### Computed maximum atomic spin moment and band gap for a set of crystals of three elements

Calculations with PBE+U in SIESTA yielded the maximum atomic spin moment and band gap of 9 crystals of three elements, which are listed below. The crystal structures had previously been relaxed with r2SCAN. Unlike the other columns, the mean atomic mass is determined by the formula alone and is not a result of the calculations.

| crystal | max. spin moment of an atom (μB) | mean atomic mass (u) | band gap (eV) |
|---|---|---|---|
| FeSbO3 (R3m) | 4.18 | 45 | 2.30 |
| LaFeO3 (R3m) | 4.11 | 49 | 2.57 |
| MnCO3 (R-3c) | 4.62 | 23 | 3.82 |
| CrHO2 (I4/m) | 2.90 | 21 | 1.91 |
| CrHO2 (Pmn2_1) | 2.91 | 21 | 2.17 |
| CrHO2 (Pnma) | 2.91 | 21 | 2.17 |
| BiFeO3 (R3m) | 4.16 | 63 | 2.46 |
| Sr2Mn2O5 (Pbam) | 3.81 | 41 | 0.18 |
| CrHO2 (Cmcm) | 2.90 | 21 | 1.99 |

There is a tendency for the band gap to increase along with the maximum atomic spin moment: crystals with a larger maximum atomic spin moment mostly have a larger band gap. Not all crystals follow this pattern. The maximum atomic spin moment is larger for FeSbO3 (4.18 μB) than for LaFeO3 (4.11 μB), whereas the band gap of FeSbO3 (2.30 eV) is smaller than that of LaFeO3 (2.57 eV).